## Elastic constant C33, Poisson's ratio, longitudinal speed of sound and elastic constant C11 for a set of crystals of space group P-4m2

The table below lists the elastic constant C33, Poisson's ratio, longitudinal speed of sound and elastic constant C11 of 11 crystals of space group P-4m2, calculated with WC in SIESTA.

| crystal | C33 (GPa) | Poisson's ratio | longitudinal speed of sound (km/s) | C11 (GPa) |
|---|---|---|---|---|
| GaInN2 | 206.0 | 0.31 | 6.032 | 261.80 |
| MgZnO2 | 142.8 | 0.37 | 6.545 | 205.82 |
| MgZnCd2O4 | 131.8 | 0.41 | 5.099 | 168.88 |
| MgCdO2 | 124.1 | 0.39 | 5.367 | 158.68 |
| Ga3CuP2Se2 | 111.3 | 0.29 | 5.108 | 131.98 |
| GaInP2 | 109.2 | 0.27 | 5.285 | 131.47 |
| Ga3CuP2Te2 | 101.5 | 0.30 | 4.592 | 118.26 |
| TlCuS2 | 78.2 | 0.36 | 3.832 | 100.66 |
| MgHgS2 | 60.9 | 0.38 | 3.968 | 86.52 |
| In4Sb3P | 66.0 | 0.30 | 3.749 | 81.60 |
| TlCuTe2 | 55.7 | 0.34 | 3.058 | 66.43 |

Elastic constant C11 and elastic constant C33 tend to rise together here, with some exceptions. One exception: MgHgS2 has the higher elastic constant C11 (86.52 GPa against 81.60 GPa for In4Sb3P), yet its elastic constant C33 (60.9 GPa) is lower than that of In4Sb3P (66.0 GPa). Elastic constant C11 ranges from 66.43 GPa for TlCuTe2 up to 261.80 GPa for GaInN2.